# Table of volume per atom, minimum direct gap and density for crystals of two elements

This page collects calculated volume per atom, minimum direct gap and density for 18 crystals of two elements. The calculations used optPBE-vdW in VASP.

```
crystal  structure  volume per atom (Å³)  minimum direct gap (eV)  density (g/cm³)
BN        wurtzite                   6.0                     8.31              3.4
CO           P2_13                  21.0                     5.88              1.1
HfO2        Pca2_1                  11.3                     4.58             10.3
SrO      rock salt                  17.6                     3.47              4.9
AlS       P6_3/mmc                  22.6                     2.53              2.2
HgF         I4/mmm                  19.8                     2.26              9.2
C11F7         C2/m                  12.3                     2.19              2.0
ZnS       wurtzite                  20.5                     2.02              4.0
ZnS         P6_3mc                  20.4                     1.99              4.0
ZnS            R3m                  20.4                     1.99              4.0
GeI3           R-3                  45.1                     1.64              4.2
Te2C      P4_2/mnm                  39.1                     1.55              3.8
HgS         P3_221                  26.4                     1.44              7.3
MoSe2          R3m                  21.7                     1.39              6.5
SnS2         Fd-3m                  24.4                     1.15              4.2
PdSe2       P2_1/c                  23.4                     0.61              6.3
SiGe          R-3m                  22.2                     0.36              3.8
SiGe3        P-4m2                  23.1                     0.28              4.4
```

GeI3 has the largest volume per atom here (45.1 Å³). BN has the smallest (6.0 Å³). The volume per atom and the minimum direct gap tend to move in opposite directions. An example against the trend: GeI3 has a volume per atom of 45.1 Å³, SiGe one of 22.2 Å³. The minimum direct gap of GeI3 is 1.64 eV, which is larger than 0.36 eV for SiGe.